Each of the 9 point defects in crystals that contain selenium in the table has been treated with r2SCAN+D3(BJ) in the unnamed code, and the change in volume per atom, distance to the site's neighbours and maximum gap near the Fermi level given there are the results of these calculations.

| crystal | crystal structure | defect | change in volume (%) | mean distance to neighbours (Å) | max. gap near the Fermi level (eV) |
|---|---|---|---|---|---|
| Ga3InTe2Se2 | P3m1 | 11.1% Sn | 0.1 | 2.67 | 0.743 |
| AlCuSeS | Cm | Sb-doped, −2.25% biaxial strain in the (11-20) plane, cell of 36 atoms | 0.6 | 2.56 | 0.756 |
| GaSe | P-6m2 | Ag-doped, cell of 32 atoms | −0.5 | 2.52 | 0.772 |
| SnSe2 | CdI2 type | Ir-doped, cell of 27 atoms | −3.9 | 2.50 | 0.812 |
| InSe | P-6m2 | Sc-doped, cell of 32 atoms | −0.1 | 2.66 | 0.843 |
| GaInTeSe | R3m | 6.25% Si | −0.2 | 2.59 | 0.864 |
| Bi2Se3 | R-3m | Sr-doped, cell of 35 atoms | 0.0 | 3.07 | 0.886 |
| Mg2Cd3Te3Se2 | Cm | Br-doped, cell of 30 atoms | 0.4 | 2.87 | 1.535 |
| SrCuSeF | P4/nmm | S-doped, cell of 32 atoms | −0.9 | 2.38 | 1.889 |

No clear relation between maximum gap near the Fermi level and change in volume per atom emerges from this table.